The following table gives calculated values for the mean nearest-neighbour distance and surface energy of 8 films with (001) faces that contain tellurium. The calculations were carried out in MACE with MACE-MPA-0.

| crystal | crystal structure | film | mean nearest-neighbour distance (Å) | surface energy (J/m²) |
|---|---|---|---|---|
| PtBiTe(001) | P2_13 | 13.5 Å | 2.74 | 0.4 |
| PdTe2(001) | Pa-3 | 6.8 Å | 2.71 | 0.2 |
| Cr2NiTe4(001) | C2/m | 17.9 Å | 2.65 | 0.8 |
| PbTe(001) | rock salt | 12.9 Å | 3.09 | 0.1 |
| Sr5TeSe4(001) | I4/m | 12.6 Å | 3.13 | 0.3 |
| YbTe(001) | rock salt | 6.2 Å | 3.07 | 0.4 |
| ReTe2(001) | Pa-3 | 13.1 Å | 2.65 | 0.7 |
| Ni3Te2(001) | P2_1/m | 15.2 Å | 2.51 | 0.6 |

Of the crystals in the table, Cr2NiTe4(001) has the highest surface energy, 0.8 J/m², and PbTe(001) has the lowest, 0.1 J/m². The table suggests an inverse connection between mean nearest-neighbour distance and surface energy. Crystals with a larger mean nearest-neighbour distance usually show a lower surface energy.

The tendency does not hold for every pair. Compare YbTe(001) and PdTe2(001): YbTe(001) has the larger mean nearest-neighbour distance (3.07 Å against 2.71 Å), while its surface energy is higher (0.4 J/m² against 0.2 J/m²). A similar mean nearest-neighbour distance does not imply a similar surface energy, as PbTe(001) (3.09 Å, 0.1 J/m²) and YbTe(001) (3.07 Å, 0.4 J/m²) show.